**Comparing electron affinity, band gap and ionisation energy across films that contain oxygen**

We use SIESTA with PBEsol+U to calculate the electron affinity, band gap and ionisation energy of 7 films that contain oxygen. The table shows the results. Before these calculations, we relax the crystal structures with PBEsol.

```
crystal         crystal structure    film  electron affinity (eV)  band gap (eV)  ionisation energy (eV)
TiSnO4(100)                Pmn2_1   4.6 Å                    4.20          1.659                   5.856
Li2MnO2(0001)               P-3m1  10.5 Å                    0.57          1.893                   2.464
TiSiO4(100)                  Cmmm   6.2 Å                    4.31          3.603                   7.912
ScInCu2O4(010)               C2/m   4.9 Å                    3.64          0.857                   4.501
TiO2(110)                P4_2/mnm   9.7 Å                    5.61          1.664                   7.279
Cu2O(111)                   Pn-3m   9.8 Å                    4.30          0.825                   5.127
Cs2CuAuO2(010)               C2/m   8.7 Å                    1.21          1.294                   2.500
```

The ionisation energy and the electron affinity mostly rise together: a higher ionisation energy usually comes with a larger electron affinity. Compared with Cu2O(111), TiSnO4(100) goes against the trend. It has a higher ionisation energy, 5.856 eV instead of 5.127 eV, and still its electron affinity of 4.20 eV is smaller than the 4.30 eV of Cu2O(111). The electron affinity ranges from 0.57 eV for Li2MnO2(0001) up to 5.61 eV for TiO2(110). Averaged over the 3 crystals that contain titanium, the electron affinity is 4.71 eV. For the remaining crystals, the mean is 2.43 eV.